Crystals that contain manganese, maximum atomic spin moment and degree of spin polarisation near the Fermi level

This entry lists 8 crystals that contain manganese together with their maximum atomic spin moment and degree of spin polarisation near the Fermi level, which I obtained from r2SCAN calculations in the unnamed plane-wave code.

\begin{tabular}{lrrr}
\hline
crystal & structure & max. spin moment of an atom (μB) & degree of spin polarisation (\%) \\
\hline
MnCoOsSi & F-43m & 3.012 & 92.92 \\
MnCoRuSi & F-43m & 3.102 & 85.20 \\
MnNi4Pd2Pt & P4mm & 3.798 & 66.25 \\
MnFe7 & Fm-3m & 3.567 & 62.96 \\
MnCo5Ni2 & I4/mmm & 3.471 & 51.09 \\
Mn6AlNi & Pm-3 & 3.688 & 41.96 \\
MnPtSn & half-Heusler & 4.083 & 22.74 \\
MnAl2Ni & P4/mmm & 2.997 & 7.88 \\
\hline
\end{tabular}

The largest maximum atomic spin moment here belongs to MnPtSn, at 4.083 μB. At the other end is MnAl2Ni, with 2.997 μB. Knowing the maximum atomic spin moment of a crystal in this table tells me little about its degree of spin polarisation near the Fermi level.